For 15 crystals that contain zirconium we calculated the longitudinal speed of sound, Young's modulus and bulk modulus with MACE-MPA-0, using MACE 0.3.16. The results are collected in the table below.

```
crystal                    longitudinal speed of sound (km/s)  Young's modulus (GPa)  bulk modulus (GPa)
Zr5Bi3P (P6_3/mcm)                                        4.5                    162                 105
Zr2Pt2Si3Ge (Pmm2)                                        4.8                    150                 125
ZrTaSi (Ima2)                                             5.4                    222                 161
Zr3Si4SnS2O14 (Pm)                                        6.4                    125                 110
ZrGeO3 (cubic perovskite)                                 6.5                    110                 156
BaSrZr2O6 (Pmm2)                                          6.6                    189                 143
NaLuZr2O6 (Fm-3m)                                         6.8                    180                 167
Ba2SrZr3O9 (P-3m1)                                        6.8                    214                 152
ZrV2N3 (C2/m)                                             7.1                    226                 206
ZrTiCr2N4 (Pmm2)                                          7.2                    236                 210
ZrHfSiSnO8 (Pmmm)                                         7.2                    242                 208
ZrHfTiNbO8 (Pmmm)                                         7.2                    224                 205
KLaZr2O6 (Fm-3m)                                          7.3                    216                 164
Zr4Ti2NbN7 (R-3m)                                         7.9                    325                 262
Zr5CN4 (C2/m)                                             8.0                    375                 249
```

Zr5CN4 shows the highest Young's modulus (375 GPa) and ZrGeO3 the lowest (110 GPa). The Young's modulus and the bulk modulus broadly increase together across the table. This tendency is not without exceptions. Zr5Bi3P has a higher Young's modulus than ZrGeO3 (162 GPa against 110 GPa), yet its bulk modulus is lower (105 GPa against 156 GPa). Separating the table into the 4 crystals that contain nitrogen and the others gives mean Young's moduli of 290 GPa and 185 GPa respectively. Whether all of these crystals can be prepared is not something the present calculations can decide, and several exist only on paper.